Logged here are 10 crystals that contain caesium with their band gaps, computed at the G0W0@PBE level using ABINIT. These runs used structures relaxed previously with PBEsol. The mean atomic mass given in the table is simply taken from the formula of each crystal.

```
crystal           structure  mean atomic mass (u)  band gap (eV)
CsSr2AsI2             P-6m2                106.15          1.280
CsGeI2Br               Pmmm                107.85          2.289
CsPbI2Br               Pmmm                134.76          3.170
CsInBrCl               P4mm                 90.77          4.106
CsI               CsCl type                129.91          5.814
CsKBr2                P-3m1                 82.95          6.651
Cs2NaCl3              P-3m1                 65.86          7.371
CsRb2Cl3              P-3m1                 68.37          7.630
CsF               CsCl type                 75.95          8.846
CsCaF3     cubic perovskite                 46.00         10.416
```

Band gap runs from 1.280 eV for CsSr2AsI2 up to 10.416 eV for CsCaF3. By and large, the band gap falls as the mean atomic mass rises. Crystals whose mean atomic mass is higher tend to have a band gap that is smaller.

Compare CsPbI2Br and CsSr2AsI2. Although CsPbI2Br has the higher mean atomic mass (134.76 u, with 106.15 u for CsSr2AsI2), its band gap is larger, at 3.170 eV against 1.280 eV. CsF and Cs2NaCl3 also break the pattern. Although CsF has a higher mean atomic mass than Cs2NaCl3 (75.95 u and 65.86 u respectively), its band gap is larger: 8.846 eV, compared with 7.371 eV. Splitting the table, the 4 crystals that contain iodine average 3.138 eV in band gap, and the rest average 7.503 eV. Calculations of this kind do not show whether all of these crystals can be made, and some exist only on paper.